Band gaps of crystals of two elements

This table holds calculated values of the band gaps for 8 crystals of two elements. The calculations were done in PySCF 2.15.1 at the PBEsol level. All structures had first been relaxed with rev-vdW-DF2, and the calculations were then done on those structures. Unlike the other columns, the mean atomic mass needs no calculation of the crystal. The formula fixes it.

| crystal | structure | band gap (eV) | mean atomic mass (u) |
|---|---|---|---|
| PbSe | CsCl type | 0.000 | 143 |
| PbSe | rock salt | 0.279 | 143 |
| PbSe | zinc blende | 0.404 | 143 |
| PbSe | Cmcm | 0.644 | 143 |
| WSe2 | P6_3/mmc | 0.941 | 114 |
| WS2 | R3m | 1.001 | 83 |
| BN | P6_3/mmc | 3.405 | 12 |
| BN | R3m | 3.973 | 12 |

There is a general tendency for the band gap to be smaller in crystals whose mean atomic mass is higher. BN (R3m) has the largest band gap of the table, 3.973 eV. At the other end is PbSe (CsCl type), with 0.000 eV.

As a rule, band gaps from PBEsol come out smaller than those found by measurement.